For 13 aluminium-doped crystals, the substitution energy and distance to the site's neighbours were calculated with PBEsol using the unnamed code. The results are collected in the following table.

| crystal | crystal structure | defect | substitution energy (eV) | mean distance to neighbours (Å) |
|---|---|---|---|---|
| GeNi2O4 | spinel | Al-doped, cell of 28 atoms | -4.7 | 1.93 |
| MgCo3O4 | P2/m | Al-doped, cell of 32 atoms | -4.4 | 1.93 |
| ZnNi3O4 | R-3m | Al-doped, cell of 32 atoms | -4.2 | 1.94 |
| Zn3CoO4 | Pm | Al-doped, cell of 32 atoms | -2.7 | 1.80 |
| Si3C | Pm | Al-doped, cell of 24 atoms | -0.6 | 2.07 |
| Ir4SiGe3 | R3 | Al-doped, cell of 32 atoms | -0.5 | 2.79 |
| Cd3Hg3Te4Se2 | Cm | Al-doped, cell of 24 atoms | -0.1 | 2.66 |
| W2MoSi4Ge2 | Cm | Al-doped, cell of 27 atoms | 0.2 | 2.65 |
| GeSn5 | Cm | Al-doped, cell of 24 atoms | 0.3 | 2.67 |
| MoSi2 | I4/mmm | Al-doped, cell of 27 atoms | 0.4 | 2.63 |
| MgPbTeSe | R3m | Al-doped, cell of 28 atoms | 0.8 | 2.91 |
| Si9Ge | R3m | Al-doped, cell of 40 atoms | 1.0 | 2.42 |
| Hf3Si2 | P4/mbm | Al-doped, cell of 30 atoms | 1.4 | 2.76 |

At the two ends of the range in substitution energy are Al-doped GeNi2O4, with -4.7 eV, and Al-doped Hf3Si2, with 1.4 eV. Crystals with a higher substitution energy tend to have a larger distance to the site's neighbours as well, although the relation is not strict. The tendency does not hold for Al-doped Si9Ge and Al-doped Ir4SiGe3: with 1.0 eV the substitution energy of Al-doped Si9Ge is higher than the -0.5 eV of Al-doped Ir4SiGe3, while the distance to the site's neighbours of Al-doped Si9Ge, 2.42 Å, is smaller than that of Al-doped Ir4SiGe3, 2.79 Å. For the 4 crystals that contain oxygen, the substitution energy averages -4.0 eV. The corresponding figure for the other crystals is 0.3 eV. The defects considered are neutral. Their energies are given relative to the pure elements, with which atoms are exchanged.